## Calculated electron affinity, ionisation energy and band gap of films that contain tellurium

The following table summarises the electron affinity, ionisation energy and band gap obtained so far for 10 films that contain tellurium. Every value comes from a calculation with WC, run in SIESTA. We took the crystal structures as relaxed earlier with PBE.

| crystal | crystal structure | film | electron affinity (eV) | ionisation energy (eV) | band gap (eV) |
|---|---|---|---|---|---|
| K2SiPbTe4(010) | C2/m | 4.2 Å | 2.847 | 4.595 | 1.75 |
| MgCd2Te2Se(11-20) | P3m1 | 4.5 Å | 3.268 | 5.759 | 2.49 |
| Zn5Te3Se2(11-20) | R3m | 6.4 Å | 3.405 | 5.412 | 2.01 |
| ZnCdTe2(11-20) | P3m1 | 6.8 Å | 3.470 | 5.544 | 2.07 |
| Cd3Hg2Te4Se(100) | I-4m2 | 4.6 Å | 3.563 | 5.282 | 1.72 |
| MgZnCdTe3(11-20) | P3m1 | 9.1 Å | 3.614 | 5.532 | 1.92 |
| MgCd4TeS4(100) | I-4m2 | 6.4 Å | 3.807 | 5.055 | 1.25 |
| HgTe(10-10) | P3_221 | 17.8 Å | 3.918 | 4.824 | 0.91 |
| Ge2SnTe2S(010) | Cm | 6.3 Å | 4.182 | 4.797 | 0.61 |
| AgSnTeSe(11-20) | R3m | 8.4 Å | 4.854 | 5.085 | 0.23 |

- There is a general tendency for the band gap to be smaller where the electron affinity is larger, even if not every crystal follows it.
- Against this trend, ZnCdTe2(11-20) combines a larger electron affinity than K2SiPbTe4(010) (3.470 eV versus 2.847 eV) with a band gap that is larger (2.07 eV versus 1.75 eV).
- Among these crystals, AgSnTeSe(11-20) has the largest electron affinity, at 4.854 eV, while K2SiPbTe4(010) has the smallest, at 2.847 eV.